# Calculated Young's modulus and elastic constant C44 of crystals of space group R-3m

For 12 crystals of space group R-3m, the table lists Young's modulus and elastic constant C44. These are calculated values, obtained with LDA in VASP.

```
crystal    Young's modulus (GPa)  C44 (GPa)
CsYTe2                        47         24
Ba2NCl                        57         27
LiAlTe2                       74         25
NaInF4                        87         37
Si3Sn                        115         41
Ca2Pt3O8                     122         30
AuPt                         154         35
AlGaAu2O4                    191         33
Y3GaN4                       206         88
AlAuO2                       213         36
Y3AlN4                       270        120
Y3InN4                       271         96
```

The table suggests that the elastic constant C44 tends to be higher in crystals whose Young's modulus is higher, at least as a rule. The trend breaks down for AlGaAu2O4 and NaInF4. Although AlGaAu2O4 has the higher Young's modulus of the two (191 GPa and 87 GPa), its elastic constant C44 is lower than that of NaInF4 (33 GPa and 37 GPa). In Y3AlN4 270 GPa, Y3GaN4 206 GPa, Y3InN4 271 GPa, with only one element going down the group, the Young's modulus goes up and down rather than following a steady trend.